A survey of crystals that contain selenium: computed band gaps

The following table reports calculated values of the band gaps for 11 crystals that contain selenium, obtained at the LDA level in FLEUR MaX-R8.1. All crystals were first relaxed at the r2SCAN+D3(BJ) level, and these structures were then used throughout. The mean atomic mass requires no calculation, since it is fixed by the formula of each crystal.

```
crystal             band gap (eV)  mean atomic mass (u)
Ga2TeSe (P-3m1)              0.36                    87
W2Te2SeS (P3m1)              0.42                   122
PdSe2 (CdI2 type)            0.00                    88
Mo2TeSe2S (Pm)               0.59                    85
WSeS (P6_3mc)                0.87                    98
WTeSe (P6_3mc)               0.79                   130
Ti2WMoSe8 (P-6m2)            0.00                    84
TiSeS (P3m1)                 0.00                    53
As4SeS (P-3m1)               0.00                    68
GaSb3Te2Se2S2 (Cm)           0.29                    91
TiMoTeSe2S (Pm)              0.00                    77
```

Mo2TeSe2S and Ti2WMoSe8 have nearly the same mean atomic mass, 85 u and 84 u, but clearly different band gaps, 0.59 eV and 0.00 eV. In most of these crystals a higher mean atomic mass is matched by a larger band gap, although this holds as a tendency rather than a rule. A counterexample is provided by GaSb3Te2Se2S2, whose mean atomic mass is higher than that of Mo2TeSe2S (91 u against 85 u) while its band gap is smaller (0.29 eV against 0.59 eV). For the 3 crystals that contain titanium, the mean band gap comes to 0.00 eV, and for the remaining crystals to 0.41 eV.